This entry gives the calculated transverse speed of sound and Poisson's ratio for 9 crystals of space group C2/m, obtained with r2SCAN in the unnamed plane-wave code.

| crystal | transverse speed of sound (km/s) | Poisson's ratio |
|---|---|---|
| Si3Sn | 3.84 | 0.223 |
| TaCo5 | 2.76 | 0.318 |
| V2NiS4 | 3.67 | 0.253 |
| Ca2MgHg3O6 | 1.72 | 0.388 |
| Ta4NbMo | 2.15 | 0.355 |
| Li3Ag5O4 | 1.36 | 0.404 |
| AlGaHgSe2 | 1.39 | 0.273 |
| Ni2BC | 3.26 | 0.352 |
| SiSn | 3.05 | 0.229 |

Crystals with a higher transverse speed of sound tend to have a lower Poisson's ratio, though not in every case. One exception involves Ta4NbMo and AlGaHgSe2. The transverse speed of sound of Ta4NbMo (2.15 km/s) exceeds that of AlGaHgSe2 (1.39 km/s), while its Poisson's ratio (0.355) is higher than that of AlGaHgSe2 (0.273). The table places Si3Sn at the top in transverse speed of sound with 3.84 km/s and Li3Ag5O4 at the bottom with 1.36 km/s.